This table lists the band gaps of 10 crystals of four elements. The values were calculated with G0W0@LDA in ABINIT. These calculations start from structures that had already been relaxed with PBE. The mean atomic mass follows from the formula alone. No calculation was needed for it.

| crystal | mean atomic mass (u) | band gap (eV) |
|---|---|---|
| RbNaHI (P4mm) | 59.1 | 5.28 |
| CsPbBr2Cl (P4/mmm) | 107.1 | 2.95 |
| TaMnAlRh (F-43m) | 91.4 | 0.23 |
| CaGaGeH (P3m1) | 45.9 | 0.86 |
| Li2Be2GeS (P4mm) | 22.8 | 0.95 |
| AlGa2As2P (P3m1) | 57.9 | 1.16 |
| ScInPN (P3m1) | 51.2 | 1.75 |
| SnPbTeS (Pm) | 121.4 | 0.48 |
| CsTlBrCl (P4mm) | 113.2 | 4.85 |
| SrGaSnH (P3m1) | 69.3 | 0.72 |

The band gap ranges from 0.23 eV for TaMnAlRh to 5.28 eV for RbNaHI. There is no obvious pattern linking the mean atomic mass to the band gap in these data.